The effective hole mass, density and mean nearest-neighbour distance of crystals that contain zirconium

Using VASP 6.6.1 with r2SCAN, the effective hole mass, density and mean nearest-neighbour distance were calculated for 9 crystals that contain zirconium, and the results are gathered in the table. The mean atomic mass is not a calculated result but follows directly from the chemical formula.

| crystal | hole mass (mₑ) | density (g/cm³) | mean nearest-neighbour distance (Å) | mean atomic mass (u) |
|---|---|---|---|---|
| Zr2TeS3 (C2) | 1.310 | 3.3 | 2.47 | 67.70 |
| BaSrZrTiO6 (F-43m) | 1.235 | 5.7 | 2.17 | 46.00 |
| ZrZn4SiGeSnN8 (P1) | 0.677 | 5.8 | 1.89 | 42.76 |
| ZrHfGe2O8 (Cm) | 2.414 | 5.8 | 1.84 | 45.25 |
| Zr3TiO8 (Pmmm) | 0.670 | 5.9 | 2.14 | 37.46 |
| Zr3HfSe8 (Amm2) | 0.316 | 6.2 | 2.67 | 90.33 |
| LaZrNO2 (I2_12_12_1) | 1.263 | 6.5 | 2.19 | 55.23 |
| Zr3SnPb2O9 (P4/mmm) | 0.506 | 7.3 | 2.25 | 63.38 |
| ZrSnPb2O6 (I4/m) | 0.879 | 8.6 | 2.18 | 72.03 |

Looking down the table, the crystals with a larger mean nearest-neighbour distance mostly show a higher mean atomic mass as well. Not every crystal follows this pattern. Compare Zr3TiO8 and ZrHfGe2O8, whose mean nearest-neighbour distance values are 2.14 Å and 1.84 Å, respectively. Although the mean nearest-neighbour distance of Zr3TiO8 is larger, its mean atomic mass (37.46 u) is lower than that of ZrHfGe2O8 (45.25 u).

We see a further exception when comparing Zr3SnPb2O9 with ZrSnPb2O6. The mean nearest-neighbour distance is larger for Zr3SnPb2O9 than for ZrSnPb2O6 (2.25 Å and 2.18 Å), whereas the mean atomic mass of Zr3SnPb2O9, 63.38 u, is lower than the 72.03 u of ZrSnPb2O6. The mean nearest-neighbour distance of BaSrZrTiO6, 2.17 Å, is close to that of ZrSnPb2O6, 2.18 Å. Their mean atomic mass values, however, are clearly apart (46.00 u for BaSrZrTiO6 and 72.03 u for ZrSnPb2O6). Of all entries, Zr3HfSe8 shows the largest mean nearest-neighbour distance, 2.67 Å, and ZrHfGe2O8 the smallest, 1.84 Å.